# Point defects in crystals that contain oxygen, maximum atomic spin moment and density of states near the Fermi level

Below are the maximum atomic spin moment and density of states near the Fermi level for 9 point defects in crystals that contain oxygen. I computed every value with PBE in SIESTA. The crystal structures had been relaxed with PBEsol before these calculations.

| crystal | crystal structure | defect | max. spin moment of an atom (μB) | DOS within 0.4 eV of the Fermi level (states/eV per atom) |
|---|---|---|---|---|
| Sc2FeSO3 | P-6m2 | Sb-doped, cell of 28 atoms | 3.6 | 0.25 |
| Sr2FeClO3 | P4/nmm | 16.7% N | 3.6 | 0.27 |
| MnInO3 | P6_3/mmc | In-on-Mn antisite, cell of 30 atoms | 3.6 | 0.12 |
| Ba2MnFeO6 | P4/mmm | 8.33% F | 3.1 | 0.28 |
| Cr3WO8 | Cmmm | Cr vacancy (site 1 of 2), cell of 23 atoms | 2.3 | 0.27 |
| Al2NiO4 | spinel | Sb-doped, cell of 28 atoms | 1.5 | 0.29 |
| VO2 | P4_2/mnm | O vacancy, cell of 23 atoms | 1.3 | 0.51 |
| BaCoO3 | P6_3/mmc | Ba vacancy, cell of 29 atoms | 1.0 | 0.41 |
| CdNi2O4 | I4_1/a | Ga-doped, cell of 28 atoms | 0.9 | 0.41 |

I split the table: the 3 crystals that contain iron average 3.4 μB in maximum atomic spin moment, the remaining ones 1.8 μB. The maximum atomic spin moment and the density of states near the Fermi level tend to move in opposite directions in this table, although a few rows break the pattern. The O vacancy in VO2 and Ga-doped CdNi2O4 do not fit the trend: maximum atomic spin moment 1.3 μB against 0.9 μB, yet density of states near the Fermi level 0.51 states/eV per atom against 0.41 states/eV per atom, so the density of states near the Fermi level of the O vacancy in VO2 is higher.